This table holds defect formation energy and maximum shift of a host atom for 15 point defects in crystals that contain silicon. The values come from PET-OMAD-S calculations in UPET.

<table>
<tr><th>crystal</th><th>crystal structure</th><th>defect</th><th>defect formation energy (eV)</th><th>max. shift of a host atom (Å)</th></tr>
<tr><td>BaSc4Si3</td><td>P4/mmm</td><td>Si interstitial, cell of 33 atoms</td><td>-1.1</td><td>0.08</td></tr>
<tr><td>Si4Ge2SnC3</td><td>P3m1</td><td>Si-on-Ge antisite (3-fold site), cell of 30 atoms</td><td>-0.2</td><td>0.04</td></tr>
<tr><td>PdPt3Si3Ge</td><td>Pm</td><td>Pt-on-Pd antisite, cell of 32 atoms</td><td>-0.2</td><td>0.05</td></tr>
<tr><td>SiGe4Sn</td><td>P3m1</td><td>Sn-on-Ge antisite (next to 3 Ge and 1 Sn), cell of 24 atoms</td><td>0.1</td><td>0.16</td></tr>
<tr><td>Si5Ge2C</td><td>I-4</td><td>Ge-on-Si antisite (next to 1 C), cell of 32 atoms</td><td>0.3</td><td>0.06</td></tr>
<tr><td>Si5GeN8</td><td>I-4</td><td>H interstitial, cell of 57 atoms</td><td>0.3</td><td>0.09</td></tr>
<tr><td>TiTa2WSi4</td><td>Pmm2</td><td>Ta-on-Ti antisite, cell of 32 atoms</td><td>0.5</td><td>0.02</td></tr>
<tr><td>SrPtSi</td><td>P2_13</td><td>Pt interstitial, cell of 25 atoms</td><td>0.9</td><td>0.64</td></tr>
<tr><td>Si4GeC3</td><td>Amm2</td><td>Ge-on-C antisite (site 2 of 2), cell of 32 atoms</td><td>1.2</td><td>0.31</td></tr>
<tr><td>MoSiC2</td><td>P-4m2</td><td>Mo vacancy, cell of 31 atoms</td><td>1.9</td><td>0.21</td></tr>
<tr><td>HfPtSi2</td><td>Pmc2_1</td><td>Si-on-Pt antisite, cell of 32 atoms</td><td>2.0</td><td>0.10</td></tr>
<tr><td>Ti3NbSi4</td><td>Pmmm</td><td>Si vacancy (next to 4 Si and 8 Ti), cell of 31 atoms</td><td>2.1</td><td>0.12</td></tr>
<tr><td>Si5Ge</td><td>C2/m</td><td>Ge vacancy, cell of 23 atoms</td><td>3.0</td><td>0.79</td></tr>
<tr><td>Si3Ge</td><td>Pmma</td><td>Ge vacancy, cell of 31 atoms</td><td>3.2</td><td>0.57</td></tr>
<tr><td>SiC</td><td>P6_3mc</td><td>Si-on-C antisite (site 2 of 2), cell of 32 atoms</td><td>5.0</td><td>0.32</td></tr>
</table>

Crystals with a larger maximum shift of a host atom mostly have a higher defect formation energy. The Si interstitial in BaSc4Si3 runs against this: its maximum shift of a host atom is larger than that of the Ta-on-Ti antisite in TiTa2WSi4 (0.08 Å against 0.02 Å), but its defect formation energy is lower (-1.1 eV against 0.5 eV). The maximum shift of a host atom is largest for the Ge vacancy in Si5Ge (0.79 Å) and smallest for the Ta-on-Ti antisite in TiTa2WSi4 (0.02 Å). All defects are neutral. Their energies refer to exchange of atoms with the pure elements.